### Calculated mean nearest-neighbour distance and effective electron mass of crystals that contain germanium

The following table lists 6 crystals that contain germanium together with their mean nearest-neighbour distance and effective electron mass, values that were obtained from r2SCAN calculations carried out in VASP 6.6.1. It should be kept in mind that such calculations do not establish whether every one of these crystals can be synthesised, and some are known only as hypothetical structures.

| crystal | structure | mean nearest-neighbour distance (Å) | electron mass (mₑ) |
|---|---|---|---|
| GeSnTeSe | R3m | 2.8289 | 0.243 |
| NaAg3Ge2S6 | P1 | 2.3198 | 0.238 |
| HfGeO4 | Pmmn | 1.9239 | 0.312 |
| Hf2GeSnO8 | Cm | 1.9175 | 0.468 |
| Hf2SiGeO8 | Imm2 | 1.8574 | 0.452 |
| Si3Ge2SnN8 | Pm | 1.7717 | 0.359 |

Broadly speaking, the effective electron mass falls as the mean nearest-neighbour distance rises in this set, so that crystals with a larger mean nearest-neighbour distance mostly show a smaller effective electron mass. Hf2GeSnO8 runs against this tendency: its mean nearest-neighbour distance of 1.9175 Å is larger than that of Si3Ge2SnN8 (1.7717 Å), yet its effective electron mass, 0.468 mₑ, is larger than the 0.359 mₑ found for Si3Ge2SnN8. Of all the crystals listed, GeSnTeSe shows the largest mean nearest-neighbour distance (2.8289 Å), while the smallest mean nearest-neighbour distance belongs to Si3Ge2SnN8 (1.7717 Å).